For this exercise, 14 crystals that contain oxygen were calculated with r2SCAN+rVV10 in the unnamed code, and the table gives their band gap and formation energy.

```
crystal     structure  band gap (eV)  formation energy (eV/atom)
Lu2Si2O7         C2/m           5.23                      -3.536
ScBO3            R-3c           4.84                      -3.330
Sc2O3             R-3           4.68                      -3.828
MgTiO3            R-3           4.07                      -3.298
CdSiO3            R-3           3.15                      -2.278
TiZn2GeO6          R3           3.03                      -2.235
HfSiSn2O8        Cmmm           3.03                      -2.572
MgO            P4/nmm           2.25                      -2.492
MgMn2O8         P-3m1           1.75                      -1.514
SnPb3O4          I4mm           1.02                      -1.330
BaNiO2           Cmcm           0.80                      -2.119
In2CdGeO6       P-6m2           0.00                      -1.542
LaNbAlPbO6   P4_2/mmc           0.00                      -2.856
PdRhO2           R-3m           0.00                      -0.764
```

Crystals with a larger band gap mostly have a lower formation energy. A case that runs against it is TiZn2GeO6, whose band gap of 3.03 eV exceeds the 0.00 eV of LaNbAlPbO6, while its formation energy of -2.235 eV/atom is higher than the value for LaNbAlPbO6, -2.856 eV/atom. In this set, no crystal has a formation energy above that of PdRhO2 (-0.764 eV/atom), and none has one below that of Sc2O3 (-3.828 eV/atom).